**Electronic permittivity, volume per atom, band gap and formation energy of crystals of space group I4_1/amd**

All 8 crystals of space group I4_1/amd in the table were run with PBE in VASP, and the columns give electronic permittivity, volume per atom, band gap and formation energy. As a rule, PBE underestimates band gaps compared with measurement.

\begin{tabular}{lrrrr}
\hline
crystal & electronic relative permittivity & volume per atom (Å³) & band gap (eV) & formation energy (eV/atom) \\
\hline
CsReO4 & 2.480 & 23.234 & 4.1 & -1.884 \\
TiCO4 & 6.220 & 8.618 & 2.1 & -1.997 \\
CeSnO4 & 6.226 & 15.487 & 1.5 & -2.333 \\
YAsO4 & 3.595 & 13.538 & 3.7 & -2.391 \\
CaWO4 & 3.212 & 15.618 & 4.3 & -2.631 \\
TiO2 & 6.716 & 11.703 & 2.1 & -3.071 \\
ZrSiO4 & 4.161 & 11.197 & 4.6 & -3.149 \\
ZrTiO4 & 5.192 & 12.563 & 3.4 & -3.189 \\
\hline
\end{tabular}

There is a tendency for band gap and electronic permittivity to move in opposite directions: where the band gap is larger, the electronic permittivity is usually lower. Compare ZrSiO4 with CsReO4: ZrSiO4 has the larger band gap, 4.6 eV against 4.1 eV, while its electronic permittivity of 4.161 is higher than the 2.480 of CsReO4. The highest electronic permittivity in the table belongs to TiO2 at 6.716, and the lowest to CsReO4 at 2.480. The 3 crystals that contain titanium have a mean electronic permittivity of 6.043, the others one of 3.935.